The following table contains calculated lattice parameter c and volume per atom for 8 crystals of space group P222_1. All calculations used r2SCAN and were run in the unnamed code.

| crystal | c (Å) | volume per atom (Å³) |
|---|---|---|
| AlInAg2Te4 | 6.44 | 32.398 |
| GaInSbAs | 6.10 | 28.680 |
| GaInAg2Se4 | 6.06 | 26.464 |
| GaInSbP | 5.98 | 27.172 |
| AlGaSbP | 5.80 | 24.494 |
| AlGaAsN | 5.06 | 16.050 |
| AlGaPN | 4.97 | 15.135 |
| AlGaSbN | 4.96 | 18.313 |

Across the table, the lattice parameter c is largest for AlInAg2Te4 (6.44 Å) and smallest for AlGaSbN (4.96 Å). The lattice parameter c and the volume per atom are positively correlated in this set, in that a larger lattice parameter c usually goes together with a larger volume per atom. The trend does not hold for GaInAg2Se4 and GaInSbP. The lattice parameter c is larger for GaInAg2Se4 (6.06 Å) than for GaInSbP (5.98 Å), but the volume per atom of GaInAg2Se4, 26.464 Å³, is smaller than the 27.172 Å³ of GaInSbP. The mean lattice parameter c is 5.00 Å for the 3 crystals that contain nitrogen and 6.08 Å for those that do not. The lattice parameter c neither rises nor falls consistently on going down the group in the series AlGaPN 4.97 Å, AlGaAsN 5.06 Å, AlGaSbN 4.96 Å.